### Calculated maximum shift of a host atom and defect formation energy for hydrogen interstitials

The table below lists the maximum shift of a host atom and defect formation energy of 11 hydrogen interstitials, all calculated with SevenNet-l3i5 in SevenNet.

| crystal | crystal structure | defect | max. shift of a host atom (Å) | defect formation energy (eV) |
|---|---|---|---|---|
| Ta3Sb | Pm-3n | H interstitial, cell of 33 atoms | 0.04 | −0.346 |
| In2SiGeO7 | Cm | H interstitial, cell of 34 atoms | 0.89 | 0.043 |
| ZrTi3O8 | C222 | H interstitial, cell of 37 atoms | 0.31 | 0.046 |
| Re2W | P-3m1 | H interstitial, cell of 25 atoms | 0.10 | 0.335 |
| Te | P3_121 | H interstitial, cell of 28 atoms | 0.45 | 0.619 |
| Bi | R-3m | H interstitial, cell of 33 atoms | 0.14 | 0.787 |
| BaMg4Si3 | P4/mmm | H interstitial, cell of 33 atoms | 0.09 | 0.829 |
| Zn2Cd3S5 | Cm | H interstitial, cell of 31 atoms | 0.36 | 0.831 |
| SiGe7 | Amm2 | H interstitial, cell of 33 atoms | 0.42 | 0.849 |
| Ru | hcp | H interstitial, cell of 37 atoms | 0.08 | 1.084 |
| Hf3GeO8 | P-43m | H interstitial, cell of 25 atoms | 0.15 | 1.783 |

In this table the maximum shift of a host atom and the defect formation energy are not related in any clear way. Taking only the 3 crystals that contain germanium, we get a mean maximum shift of a host atom of 0.49 Å. The other crystals give 0.20 Å. Of the crystals in the table, the H interstitial in In2SiGeO7 has the largest maximum shift of a host atom, at 0.89 Å, and the H interstitial in Ta3Sb has the smallest maximum shift of a host atom, at 0.04 Å.

The defect energies are for neutral defects, with atoms exchanged with the pure elements.